## Crystals of space group R3m that contain antimony: band gaps

This brief covers 9 crystals of space group R3m that contain antimony. Their band gaps, as listed in the table, were calculated with r2SCAN in VASP 6.6.1. The geometries were not optimised in these runs but taken from relaxations performed with PBEsol. Mean atomic mass is included as a quantity fixed by the formula, independent of the calculations.

```json
[
  {"crystal": "Al4Sb2PN", "mean atomic mass (u)": 49.6, "band gap (eV)": 0.0},
  {"crystal": "Al4GaSb4P", "mean atomic mass (u)": 69.6, "band gap (eV)": 0.5},
  {"crystal": "Al2Ga3Sb5", "mean atomic mass (u)": 87.2, "band gap (eV)": 0.7},
  {"crystal": "Ga5Sb4As", "mean atomic mass (u)": 91.1, "band gap (eV)": 0.0},
  {"crystal": "InAlSb2", "mean atomic mass (u)": 96.3, "band gap (eV)": 0.9},
  {"crystal": "Al2Ga3Bi2Sb3", "mean atomic mass (u)": 104.6, "band gap (eV)": 0.1},
  {"crystal": "CdPbSbP", "mean atomic mass (u)": 118.1, "band gap (eV)": 0.0},
  {"crystal": "AuSbSe2", "mean atomic mass (u)": 119.2, "band gap (eV)": 0.0},
  {"crystal": "Lu2NiPtSb2", "mean atomic mass (u)": 141.2, "band gap (eV)": 0.4}
]
```

Of the crystals listed, 5 contain aluminium. Their mean band gap is 0.4 eV, while that of the others is 0.1 eV. The band gap and the mean atomic mass of these crystals do not appear to be related in any systematic way.